# A look at surface energy and band gap across films that contain selenium

Here are 11 films that contain selenium, and for each one we've got the surface energy and band gap, computed with PBE using VASP 6.6.1.

| crystal | crystal structure | film | surface energy (J/m²) | band gap (eV) |
|---|---|---|---|---|
| FeCuSeO(11-20) | P3m1 | 7.0 Å | 0.06 | 0.00 |
| Zn3CdHg2Se6(010) | Cm | 12.7 Å | 0.16 | 0.89 |
| Sn3Te2Se(11-20) | P-3m1 | 8.9 Å | 0.20 | 0.64 |
| InAgSe2(110) | I-42d | 6.6 Å | 0.26 | 1.32 |
| ZrHfSe4(11-20) | R-3m | 7.5 Å | 0.27 | 0.00 |
| Mg4Te3Se(11-20) | P3m1 | 9.0 Å | 0.28 | 2.58 |
| Zn2CdSe3(010) | Imm2 | 12.5 Å | 0.30 | 1.36 |
| Mg5Se2S3(11-20) | R3m | 4.1 Å | 0.40 | 2.92 |
| SiSe2(110) | I-42d | 12.1 Å | 0.45 | 1.98 |
| Cu3SbSe4(100) | I-42m | 11.5 Å | 0.47 | 0.00 |
| NaMo3Se3(0001) | P6_3/m | 6.8 Å | 0.88 | 0.00 |

Between surface energy and band gap there's no clear relation in this table.